Here are 9 crystals of space group Cm. The columns show density, minimum optical phonon frequency and electronic permittivity. These are calculated values. The method is r2SCAN, and the program is the unnamed code.

```
crystal	density (g/cm³)	min. optical phonon at Γ (cm⁻¹)	electronic relative permittivity
La2SiGeO7	4.9	55	3.27
ZrHfSi2O8	5.4	118	3.58
ScAl2InO6	4.8	97	3.71
CaMg3Se4	3.1	44	4.14
Na3Y3Se5S	4.2	86	5.26
ScInN2	5.2	89	6.22
CaCu2SiSeS3	3.8	56	6.36
Sc3AlInN5	5.2	139	7.95
Sc3AlGaN5	4.8	76	8.03
```

The minimum optical phonon frequency and the density tend to rise together. A higher minimum optical phonon frequency usually comes with a higher density. Some crystals may not follow. Na3Y3Se5S and La2SiGeO7 break this trend. Na3Y3Se5S has the higher minimum optical phonon frequency of the two, 86 cm⁻¹ against 55 cm⁻¹. Yet its density is lower: 4.2 g/cm³ against 4.9 g/cm³. The mean minimum optical phonon frequency is 108 cm⁻¹ for the 3 crystals that contain indium. It is 72 cm⁻¹ for the remaining ones.